Maximum atomic spin moment and density of states near the Fermi level, calculated with optB88-vdW in SIESTA 5.4.2, for 12 crystals of three elements. Values are below. Note on geometry. Relaxed earlier with r2SCAN, a different method. Mean atomic mass was taken from the chemical formula. No calculation involved.

```
crystal	max. spin moment of an atom (μB)	mean atomic mass (u)	DOS within 0.2 eV of the Fermi level (states/eV per atom)
NaMoF6 (Fm-3m)	0.8	29	1.0
TiFeO3 (R3c)	3.6	30	0.5
TiAlCu (Imma)	0.8	46	0.8
TiIrO3 (R3c)	0.6	58	0.6
TiCoGe (P-62m)	0.0	60	0.9
MnBiO3 (R3m)	3.6	62	0.1
TiMn2Ga5 (I4/mmm)	2.6	63	0.4
CrCo2Se4 (C2/m)	3.0	69	0.5
FePbO2 (Cmcm)	2.2	74	0.8
Fe2RuSn (F-43m)	2.9	83	0.7
Fe2IrSn (F-43m)	2.9	106	0.6
Fe2PtSn (F-43m)	2.9	106	0.5
```

The 5 crystals that contain iron average 2.9 μB in maximum atomic spin moment. The others average 1.6 μB. As maximum atomic spin moment goes up, density of states near the Fermi level mostly goes down. A few rows do not fit. FePbO2 is an exception with respect to TiIrO3. Its maximum atomic spin moment is larger (2.2 μB against 0.6 μB), but its density of states near the Fermi level is higher (0.8 states/eV per atom against 0.6 states/eV per atom). A further exception is TiFeO3 versus TiMn2Ga5. TiFeO3 has maximum atomic spin moment 3.6 μB and density of states near the Fermi level 0.5 states/eV per atom. TiMn2Ga5 has maximum atomic spin moment 2.6 μB and density of states near the Fermi level 0.4 states/eV per atom. The larger maximum atomic spin moment goes with the higher density of states near the Fermi level here too.